The table lists the surface energy and mean nearest-neighbour distance of 14 films with (10-10) faces. All values were calculated with PET-OMAD-S in UPET.

| crystal | crystal structure | film | surface energy (J/m²) | mean nearest-neighbour distance (Å) |
|---|---|---|---|---|
| CsRbCl2(10-10) | P-3m1 | 16.0 Å | 0.150 | 3.248 |
| SnPb2Te2Se(10-10) | P-3m1 | 11.5 Å | 0.438 | 2.979 |
| Na3Bi(10-10) | P6_3/mmc | 4.7 Å | 0.458 | 2.935 |
| Sn3Te2Se(10-10) | P-3m1 | 15.1 Å | 0.404 | 2.925 |
| Al(10-10) | P6_3/mmc | 12.4 Å | 0.964 | 2.817 |
| ZrAl2(10-10) | P6_3/mmc | 13.7 Å | 1.750 | 2.739 |
| MgTe(10-10) | wurtzite | 8.0 Å | 0.301 | 2.720 |
| Ru(10-10) | hcp | 11.6 Å | 3.193 | 2.606 |
| WMoSi2(10-10) | P-3m1 | 5.4 Å | 2.210 | 2.497 |
| MgSc2N(10-10) | P6_3/mmc | 8.3 Å | 1.336 | 2.377 |
| Nb2C(10-10) | CdI2 type | 21.7 Å | 2.934 | 2.164 |
| Hf2TiC3(10-10) | P-3m1 | 8.3 Å | 3.814 | 2.123 |
| TaNb2C3(10-10) | P-3m1 | 10.9 Å | 3.447 | 2.120 |
| Hf3CN2(10-10) | P-3m1 | 5.6 Å | 2.999 | 2.066 |

Of all entries, the surface energy of Hf2TiC3(10-10) is highest (3.814 J/m²). That of CsRbCl2(10-10) is lowest (0.150 J/m²). The surface energy and the mean nearest-neighbour distance tend to move in opposite directions. A higher surface energy is mostly found with a smaller mean nearest-neighbour distance. Against this tendency, the mean nearest-neighbour distance of Na3Bi(10-10) (2.935 Å) is larger than that of MgTe(10-10) (2.720 Å), although Na3Bi(10-10) has a higher surface energy (0.458 J/m² against 0.301 J/m²).